For 14 point defects in crystals that contain oxygen, the maximum atomic spin moment and maximum gap near the Fermi level were calculated with revTPSS, using VASP, and are collected in the table that follows. The geometries were not optimized anew: they had been relaxed beforehand with r2SCAN.

\begin{tabular}{lrrrr}
\hline
crystal & crystal structure & defect & max. spin moment of an atom (μB) & max. gap near the Fermi level (eV) \\
\hline
Cr2CoO4 & spinel & Co vacancy, cell of 27 atoms & 2.64 & 0.82 \\
Sc2AlGaO6 & Cm & 25\% Mg & 0.52 & 2.72 \\
Ti2SnPb3O9 & P4mm & H interstitial, cell of 31 atoms & 0.23 & 0.20 \\
WO3 & P6/mmm & 11.1\% Pt & 0.53 & 0.32 \\
Li7NbO6 & R3 & Nb interstitial, cell of 29 atoms & 0.73 & 2.42 \\
SnSiO4 & P2\_1 & Bi-doped, cell of 24 atoms & 0.18 & 1.92 \\
ScAl3O6 & R3 & 16.7\% N & 0.52 & 3.17 \\
ZnAl4CdO8 & F-43m & Al vacancy, cell of 27 atoms & 0.44 & 2.55 \\
MgNiO2 & R-3m & H interstitial, cell of 29 atoms & 1.58 & 0.64 \\
HfTiAl4O10 & Amm2 & 5\% N & 0.48 & 2.48 \\
SrHfO3 & Cmcm & 4.17\% N & 0.50 & 2.54 \\
MgMnO3 & R-3 & Mg-on-Mn antisite, cell of 40 atoms & 2.71 & 1.71 \\
Al2CdSO3 & R-3m & Ag-doped, cell of 28 atoms & 0.21 & 1.18 \\
SiCO4 & I4\_1md & P-doped, cell of 24 atoms & 0.26 & 1.59 \\
\hline
\end{tabular}

The maximum gap near the Fermi level ranges from 0.20 eV for the H interstitial in Ti2SnPb3O9 to 3.17 eV for ScAl3O6 with 16.7% N. No clear tendency links the maximum gap near the Fermi level with the maximum atomic spin moment in this set of crystals. The 5 crystals that contain aluminium have a mean maximum gap near the Fermi level of 2.42 eV, the others one of 1.35 eV.